### Transverse speed of sound and elastic constant C12 of crystals that contain nitrogen

The table lists the transverse speed of sound and elastic constant C12 of 9 crystals that contain nitrogen, calculated with PET-OMat-S in UPET 0.3.1. Mean atomic masses are given for reference. They follow from the chemical formulas and are not results of the calculations.

| crystal | transverse speed of sound (km/s) | C12 (GPa) | mean atomic mass (u) |
|---|---|---|---|
| V2AlN (P6_3/mmc) | 4.6 | 55.3 | 36 |
| Ga2InSbN2 (I-4m2) | 1.7 | 79.0 | 67 |
| YSc6N7 (R-3m) | 5.6 | 94.7 | 33 |
| Y2AlInN4 (P-4m2) | 3.0 | 125.5 | 47 |
| TiTaN (P3m1) | 3.1 | 134.3 | 81 |
| Nb5CN4 (R-3m) | 3.6 | 184.2 | 53 |
| Zr2HfW3N6 (P-6) | 3.5 | 215.9 | 83 |
| WMoN2 (I4mm) | 3.2 | 220.4 | 77 |
| TaNbCr2N2 (P4mm) | 3.9 | 284.0 | 68 |

On the whole, the mean atomic mass and the elastic constant C12 rise together: where the mean atomic mass is higher, the elastic constant C12 is mostly higher too. The trend does not hold everywhere. Compared with Y2AlInN4, Ga2InSbN2 has a higher mean atomic mass (67 u against 47 u), but its elastic constant C12 is lower (79.0 GPa against 125.5 GPa). Of the crystals in the table, TaNbCr2N2 has the highest elastic constant C12 at 284.0 GPa, and V2AlN has the lowest, at 55.3 GPa.